**Crystals of four elements: elastic constant C33, elastic constant C44, minimum optical phonon frequency and density**

This table holds elastic constant C33, elastic constant C44, minimum optical phonon frequency and density for 14 crystals of four elements. The values come from MACE-MPA-0 calculations run in MACE.

```json
[
  {"crystal": "RbScSiO4", "structure": "P6_3", "C33 (GPa)": 91, "C44 (GPa)": 19.3, "min. optical phonon at Γ (cm⁻¹)": 56, "density (g/cm³)": 2.904},
  {"crystal": "KNa2AgO2", "structure": "I4mm", "C33 (GPa)": 48, "C44 (GPa)": 1.1, "min. optical phonon at Γ (cm⁻¹)": 86, "density (g/cm³)": 3.241},
  {"crystal": "Li5TiAs2N", "structure": "P4/mmm", "C33 (GPa)": 161, "C44 (GPa)": 47.2, "min. optical phonon at Γ (cm⁻¹)": -284, "density (g/cm³)": 3.261},
  {"crystal": "Be2SiSnP4", "structure": "I-4", "C33 (GPa)": 119, "C44 (GPa)": 61.6, "min. optical phonon at Γ (cm⁻¹)": 131, "density (g/cm³)": 3.267},
  {"crystal": "CsScPBr", "structure": "R3m", "C33 (GPa)": 63, "C44 (GPa)": 15.1, "min. optical phonon at Γ (cm⁻¹)": 52, "density (g/cm³)": 3.884},
  {"crystal": "FeNiSi2O6", "structure": "R-3", "C33 (GPa)": 141, "C44 (GPa)": 22.1, "min. optical phonon at Γ (cm⁻¹)": 125, "density (g/cm³)": 3.990},
  {"crystal": "Cd2Sn2Te3Se", "structure": "P4/mmm", "C33 (GPa)": 76, "C44 (GPa)": 14.5, "min. optical phonon at Γ (cm⁻¹)": -53, "density (g/cm³)": 6.514},
  {"crystal": "ZrTi2Pb3O9", "structure": "P4mm", "C33 (GPa)": 45, "C44 (GPa)": 8.7, "min. optical phonon at Γ (cm⁻¹)": 16, "density (g/cm³)": 7.155},
  {"crystal": "NaLaPb2O6", "structure": "P4/mmm", "C33 (GPa)": 218, "C44 (GPa)": 37.7, "min. optical phonon at Γ (cm⁻¹)": -124, "density (g/cm³)": 7.283},
  {"crystal": "TaPb2BiO6", "structure": "R-3", "C33 (GPa)": 160, "C44 (GPa)": 41.5, "min. optical phonon at Γ (cm⁻¹)": 14, "density (g/cm³)": 9.572},
  {"crystal": "ZrHf2CN2", "structure": "I4mm", "C33 (GPa)": 518, "C44 (GPa)": 151.0, "min. optical phonon at Γ (cm⁻¹)": 115, "density (g/cm³)": 11.226},
  {"crystal": "Hf4NiPt3Ge4", "structure": "R3m", "C33 (GPa)": 263, "C44 (GPa)": 51.5, "min. optical phonon at Γ (cm⁻¹)": 45, "density (g/cm³)": 12.066},
  {"crystal": "ZnCo3PdPt3", "structure": "P4mm", "C33 (GPa)": 277, "C44 (GPa)": 114.2, "min. optical phonon at Γ (cm⁻¹)": 55, "density (g/cm³)": 14.109},
  {"crystal": "CdAu2Pt2Ge", "structure": "P-6m2", "C33 (GPa)": 193, "C44 (GPa)": 4.1, "min. optical phonon at Γ (cm⁻¹)": -68, "density (g/cm³)": 15.275}
]
```

ZrHf2CN2 tops the table in elastic constant C44 with 151.0 GPa, while KNa2AgO2 comes last with 1.1 GPa. There is a tendency for the elastic constant C33 to be higher in crystals whose elastic constant C44 is higher. RbScSiO4 and CdAu2Pt2Ge go against this. The elastic constant C44 is 19.3 GPa for RbScSiO4 and 4.1 GPa for CdAu2Pt2Ge, while the elastic constant C33 is 91 GPa for RbScSiO4 and 193 GPa for CdAu2Pt2Ge, so RbScSiO4 has the lower elastic constant C33 despite its higher elastic constant C44.

In the table above, a negative phonon frequency stands for an imaginary one, which means the structure is not stable in this form.